Using the unnamed code with r2SCAN, we computed ionisation energy, mean nearest-neighbour distance, surface energy and band gap for 8 films that contain arsenic. The values follow.

| crystal | crystal structure | film | ionisation energy (eV) | mean nearest-neighbour distance (Å) | surface energy (J/m²) | band gap (eV) |
|---|---|---|---|---|---|---|
| Ga6Sb2AsP3(100) | C2 | 12.3 Å | 5.101 | 2.41 | 0.6 | 1.1 |
| CdGeAs2(110) | I-42d | 8.4 Å | 5.218 | 2.46 | 0.6 | 0.8 |
| Al2In3As5(11-20) | R3m | 6.3 Å | 5.348 | 2.53 | 0.7 | 0.7 |
| BAs(110) | zinc blende | 10.2 Å | 5.351 | 2.04 | 1.6 | 0.7 |
| Al4SbAsP2(11-20) | R3m | 8.1 Å | 5.391 | 2.39 | 0.7 | 1.2 |
| Ga2In3As5(11-20) | R3m | 4.2 Å | 5.412 | 2.48 | 0.5 | 1.9 |
| Si3As3N(0001) | P6_3/m | 9.6 Å | 5.443 | 2.04 | 0.1 | 1.4 |
| CoAs2O6(10-11) | P-31m | 12.1 Å | 6.750 | 1.83 | 1.0 | 1.6 |

- Values of ionisation energy run from 5.101 eV (Ga6Sb2AsP3(100)) up to 6.750 eV (CoAs2O6(10-11)).
- Where the band gap is larger, the ionisation energy is usually higher too.
- One case against the tendency is Ga6Sb2AsP3(100) versus BAs(110): band gap 1.1 eV against 0.7 eV, but ionisation energy 5.101 eV against 5.351 eV, so the ionisation energy of Ga6Sb2AsP3(100) is lower.